### Computed distance to the site's neighbours and maximum atomic spin moment for point defects in crystals that contain tin

The table lists the distance to the site's neighbours and maximum atomic spin moment of 9 point defects in crystals that contain tin, calculated with r2SCAN in VASP 6.6.1.

| crystal | crystal structure | defect | mean distance to neighbours (Å) | max. spin moment of an atom (μB) |
|---|---|---|---|---|
| Ti2SnPbO6 | P4mm | 16.7% F | 2.0488 | 0.845 |
| Hf2GeSnO6 | – | Nb-doped, sheet, cell of 30 atoms | 2.0562 | 0.654 |
| GeSn3O8 | Pmmm | N-doped, cell of 24 atoms | 2.0745 | 0.623 |
| Ba2ZrSnO6 | P4/mmm | 8.33% N | 2.1196 | 0.564 |
| MgSnP2S6 | – | Si-doped, sheet, cell of 30 atoms | 2.1417 | 0.064 |
| Rb2SnCl6 | Fm-3m | Ga-doped, cell of 36 atoms | 2.3620 | 0.109 |
| Cs2SnCl6 | Fm-3m | Sc-doped, cell of 36 atoms | 2.4873 | 0.105 |
| SnS2 | Fd-3m | P-doped, cell of 24 atoms | 2.5841 | 0.318 |
| GeSnBi4Se8 | – | 12.5% Pb, sheet | 3.0556 | 0.113 |

For distance to the site's neighbours, the extremes were GeSnBi4Se8 with 12.5% Pb at 3.0556 Å and Ti2SnPbO6 with 16.7% F at 2.0488 Å. Crystals with a larger maximum atomic spin moment mostly had a smaller distance to the site's neighbours. One exception was P-doped SnS2: its maximum atomic spin moment was larger than that of Si-doped MgSnP2S6 (0.318 μB against 0.064 μB), yet its distance to the site's neighbours was larger (2.5841 Å against 2.1417 Å).